Below you will find 7 point defects in crystals that contain vanadium, each with its substitution energy and density of states near the Fermi level. These numbers were calculated, not measured: the method is PBE+D3(BJ), and the program is GPAW 26.7.0.

```json
[
  {"crystal": "VSe2", "crystal structure": "CdI2 type", "defect": "Sb-doped, +1.5% biaxial strain in the (0001) plane, cell of 24 atoms", "substitution energy (eV)": 1.07, "DOS within 0.4 eV of the Fermi level (states/eV per atom)": 0.66},
  {"crystal": "VPBr", "crystal structure": "P6_3mc", "defect": "Se-doped, cell of 24 atoms", "substitution energy (eV)": 0.15, "DOS within 0.4 eV of the Fermi level (states/eV per atom)": 0.63},
  {"crystal": "VInP2I2", "crystal structure": "P-6m2", "defect": "Cl-doped, cell of 24 atoms", "substitution energy (eV)": -0.55, "DOS within 0.4 eV of the Fermi level (states/eV per atom)": 0.51},
  {"crystal": "VMoSe2S2", "crystal structure": "P3m1", "defect": "Sb-doped, cell of 24 atoms", "substitution energy (eV)": 1.75, "DOS within 0.4 eV of the Fermi level (states/eV per atom)": 0.47},
  {"crystal": "VWSe2S2", "crystal structure": "P-6m2", "defect": "P-doped, cell of 24 atoms", "substitution energy (eV)": 1.34, "DOS within 0.4 eV of the Fermi level (states/eV per atom)": 0.37},
  {"crystal": "VMoSe4", "crystal structure": "P-6m2", "defect": "Cr-doped, cell of 24 atoms", "substitution energy (eV)": 0.74, "DOS within 0.4 eV of the Fermi level (states/eV per atom)": 0.30},
  {"crystal": "VW2MoS8", "crystal structure": "Pmm2", "defect": "Re-doped, cell of 24 atoms", "substitution energy (eV)": 0.98, "DOS within 0.4 eV of the Fermi level (states/eV per atom)": 0.24}
]
```

Of all the crystals in the table, Sb-doped VMoSe2S2 has the highest substitution energy, 1.75 eV, and Cl-doped VInP2I2 has the lowest, −0.55 eV. If you compare the substitution energy with the density of states near the Fermi level, no clear pattern shows up in this table. Averaged over the 4 crystals that contain selenium, the substitution energy is 1.23 eV. Over all the others, it is 0.19 eV. For these defect energies, the defects are neutral and the atoms are exchanged with the pure elements.